### Volume per atom, refractive index and static permittivity of crystals that contain sulfur

Using the unnamed code with r2SCAN, the volume per atom, refractive index and static permittivity were calculated for 12 crystals that contain sulfur, and the results are collected in the table below. The calculations describe the crystals as they would be, but they do not show whether all of them can be made. Some exist only on paper.

| crystal | structure | volume per atom (Å³) | long-wavelength refractive index | static relative permittivity |
|---|---|---|---|---|
| Th2SeSO2 | P4mm | 18.57 | 2.66 | 25.3 |
| Li2BeSnS4 | I-4 | 19.72 | 2.17 | 7.5 |
| Zn2SeS | R3m | 21.13 | 2.42 | 9.0 |
| NaTaS3 | R3c | 21.32 | 3.15 | 36.9 |
| Zn2AlAgSe2S2 | Fmm2 | 21.96 | 2.42 | 8.8 |
| Ga2S3 | Cc | 21.97 | 2.34 | 9.3 |
| Sc2CuAgS4 | I-42m | 22.34 | 2.60 | 9.8 |
| NaYS2 | R-3m | 22.65 | 2.18 | 12.2 |
| Na3SbS4 | I-43m | 23.11 | 2.09 | 14.6 |
| MgCdSeS | Cm | 25.74 | 2.20 | 7.8 |
| Mg2TeS | P3m1 | 27.84 | 2.12 | 7.3 |
| K4GeCS6 | P-62m | 28.28 | 1.80 | 6.0 |

Among these crystals, the refractive index is highest for NaTaS3 (3.15) and lowest for K4GeCS6 (1.80). When the crystals are compared, those with a higher refractive index usually show a smaller volume per atom, though there may be exceptions. Sc2CuAgS4 and Li2BeSnS4 go against this tendency. Sc2CuAgS4 has the higher refractive index of the two (2.60 against 2.17), but its volume per atom (22.34 Å³) is larger than that of Li2BeSnS4 (19.72 Å³).